The formation energy, lattice parameter a and density were calculated for 10 crystals of space group Cmcm that contain tin. The method is PET-OMAD-S. The program is UPET. The mean atomic mass is not a calculated result. It follows from the formula.

```
crystal,formation energy (eV/atom),a (Å),density (g/cm³),mean atomic mass (u)
CaSn,-0.70,4.748,4.5,79.4
CsSn,-0.25,5.921,4.5,125.8
BaSn,-0.73,5.269,5.6,128.0
BaGe2Sn,-0.42,7.014,6.2,100.3
Ti3Sn,-0.35,5.817,6.3,65.6
SnPb2Se3,-0.50,6.055,7.7,128.3
Cu2AgSn,0.02,5.760,9.6,88.4
Cu2AuPdSn2,-0.20,5.583,10.9,111.3
Cu2AuSn,-0.05,5.966,11.9,110.7
AgAu2Sn,-0.07,5.786,13.9,155.1
```

No clear tendency connects the density with the lattice parameter a in these crystals. The lattice parameter a is largest for BaGe2Sn (7.014 Å) and smallest for CaSn (4.748 Å).